The density and volume per atom given here for 13 crystals of two elements are results of revPBE+D3(BJ) calculations carried out with VASP. The mean atomic mass is not a calculated result but follows from the formula.

```
crystal	density (g/cm³)	volume per atom (Å³)	mean atomic mass (u)
SnO2 (rutile)	6.7	12.4	50.2
MnAs (NiAs type)	7.2	14.9	64.9
MnSb (NiAs type)	7.8	18.9	88.3
HgTe (rock salt)	10.1	27.1	164.1
Li2S (antifluorite)	1.8	13.9	15.3
ZrS2 (CdI2 type)	4.1	20.9	51.8
FePt (P4/mmm)	15.5	13.4	125.5
AlN (zinc blende)	3.3	10.3	20.5
EuS (rock salt)	6.5	23.6	92.0
SnTe (CsCl type)	7.7	26.7	123.2
InSe (C2/m)	6.4	25.1	96.9
WO3 (P4/nmm)	6.7	14.3	58.0
AlNi3 (Cu3Au type)	7.8	10.8	50.8
```

The volume per atom ranges from 10.3 Å³ for AlN to 27.1 Å³ for HgTe. Where the volume per atom is larger, the mean atomic mass is usually higher too. This does not hold for ZrS2 and FePt. The volume per atom of ZrS2 is larger, 20.9 Å³ against 13.4 Å³, while its mean atomic mass is lower, 51.8 u against 125.5 u.